### Crystals that contain bromine, calculated minimum direct gap and volume per atom

Values of minimum direct gap and volume per atom for 13 crystals that contain bromine follow. They were calculated with revPBE+D3(BJ) in CP2K. The mean atomic mass is not calculated but follows from the formula.

```
crystal,structure,mean atomic mass (u),minimum direct gap (eV),volume per atom (Å³)
LiBr,rock salt,43.4,5.42,19.14
Ag2BrCl,R-3m,82.8,0.76,22.16
Na4BrCl3,Pm-3m,34.8,5.18,22.86
Na3BrCl2,P-6m2,36.6,4.13,23.62
SrHgPBr,Pmm2,99.8,1.05,28.46
K3BrCl2,P-6m2,44.7,4.58,33.27
CsAuBr3,I4/mmm,113.9,0.44,34.78
RbBr,CsCl type,82.7,4.36,35.89
Cs2LiBiBr6,P4/mmm,96.1,0.38,36.45
Rb2GeSnIBr5,Pmmm,88.9,0.21,37.36
Rb2SnPbBr6,P4/mmm,97.6,0.92,40.58
KPbBr3,cubic perovskite,97.2,1.51,41.17
CsPbBr3,cubic perovskite,116.0,1.60,42.40
```

Where the volume per atom is larger, the mean atomic mass is mostly higher as well. Rb2GeSnIBr5 is an exception: its volume per atom is larger than that of SrHgPBr (37.36 Å³ against 28.46 Å³), yet its mean atomic mass is lower (88.9 u against 99.8 u). For the 3 crystals that contain lead, the volume per atom averages 41.38 Å³. The remaining crystals average 29.40 Å³. Calculations of this kind cannot tell whether each crystal can be made, and some of them exist only on paper.